## Computed lattice parameter a and elastic constant C33 of crystals of the NiAs type

This table holds calculated values, not measured ones: the lattice parameter a and elastic constant C33 of 11 crystals of the NiAs type, obtained with PBEsol in GPAW. Unlike the other columns, the mean atomic mass follows from the formula alone.

| crystal | a (Å) | mean atomic mass (u) | C33 (GPa) |
|---|---|---|---|
| TaN | 2.8920 | 97.5 | 847.8 |
| HfSe | 3.4164 | 128.7 | 268.3 |
| ZrSe | 3.4717 | 85.1 | 267.2 |
| ScS | 3.5537 | 38.5 | 209.8 |
| NiAs | 3.6028 | 66.8 | 241.8 |
| AlAs | 3.7388 | 51.0 | 155.2 |
| NiSb | 3.9079 | 90.2 | 202.3 |
| ScTe | 4.0267 | 86.3 | 110.6 |
| NiBi | 4.0991 | 133.8 | 160.7 |
| PdTe | 4.1525 | 117.0 | 175.1 |
| PtBi | 4.3577 | 202.0 | 228.7 |

A higher elastic constant C33 usually goes with a smaller lattice parameter a here. Compare PtBi with AlAs. Although PtBi has the higher elastic constant C33, 228.7 GPa against 155.2 GPa, its lattice parameter a of 4.3577 Å is larger than that of AlAs, 3.7388 Å. The series NiAs 241.8 GPa, NiSb 202.3 GPa, NiBi 160.7 GPa differs in a single element, taken from successive rows of one group, and the elastic constant C33 shrinks from each member to the next. The elastic constant C33 ranges from 110.6 GPa for ScTe to 847.8 GPa for TaN.